### Table of band gaps for crystals that contain tungsten

This report covers 9 crystals that contain tungsten. Their band gaps were obtained from r2SCAN calculations carried out with GPAW. Before these calculations, the structures had already been relaxed with PBE+D3(BJ). We list the mean atomic mass as well, but it is fixed by the formula and not computed in these runs.

| crystal | structure | mean atomic mass (u) | band gap (eV) |
|---|---|---|---|
| ReWSe2S2 | P-6m2 | 99 | 0.000 |
| ReWSe4 | P-6m2 | 114 | 0.000 |
| ReW3Te2Se6 | Pmm2 | 122 | 0.000 |
| WTeS | R3m | 114 | 0.602 |
| W2Se3S | P-6m2 | 106 | 0.644 |
| WSeS | P-3m1 | 98 | 0.832 |
| WMo3Se2S6 | Pm | 68 | 0.848 |
| WMoSeS3 | Cm | 76 | 0.889 |
| WMoSe4 | P-6m2 | 99 | 0.890 |

A smaller band gap is usually found in the crystals with a higher mean atomic mass, although not in every case. An example that breaks the trend is WTeS, which has a higher mean atomic mass than ReWSe2S2 (114 u and 99 u) but a band gap that is larger (0.602 eV and 0.000 eV). A further exception is WMoSe4 compared with WMo3Se2S6: WMoSe4 has the higher mean atomic mass (99 u against 68 u), yet its band gap is larger (0.890 eV against 0.848 eV).